Minimum direct gap, density and mean nearest-neighbour distance in a set of crystals that contain nickel

What follows is a table of minimum direct gap, density and mean nearest-neighbour distance for 8 crystals that contain nickel, computed with LAK in VASP. Mean atomic mass in the table comes from the formula, not from the calculations.

| crystal | structure | mean atomic mass (u) | minimum direct gap (eV) | density (g/cm³) | mean nearest-neighbour distance (Å) |
|---|---|---|---|---|---|
| Cs2NiF6 | Fm-3m | 48.72 | 2.737 | 4.20 | 2.10 |
| Rb2NiF6 | Fm-3m | 38.18 | 2.699 | 3.93 | 2.06 |
| HfNiGe | half-Heusler | 103.27 | 1.732 | 10.12 | 2.55 |
| TiNiSi | half-Heusler | 44.88 | 1.715 | 5.10 | 2.42 |
| HfNiSi | half-Heusler | 88.42 | 1.673 | 9.02 | 2.51 |
| HfNiSn | half-Heusler | 118.63 | 1.596 | 10.10 | 2.67 |
| LuNiSb | half-Heusler | 118.47 | 1.349 | 9.42 | 2.73 |
| ScNiSb | half-Heusler | 75.14 | 1.321 | 6.40 | 2.67 |

The largest minimum direct gap in the table belongs to Cs2NiF6 at 2.737 eV, and the smallest to ScNiSb at 1.321 eV. By and large, the minimum direct gap is smaller for crystals whose mean nearest-neighbour distance is larger.

Compare Cs2NiF6 with Rb2NiF6: Cs2NiF6 has the larger mean nearest-neighbour distance, 2.10 Å against 2.06 Å, while its minimum direct gap of 2.737 eV is larger than the 2.699 eV of Rb2NiF6. In the series HfNiSi 1.673 eV, HfNiGe 1.732 eV, HfNiSn 1.596 eV, the minimum direct gap neither rises nor falls steadily down the group.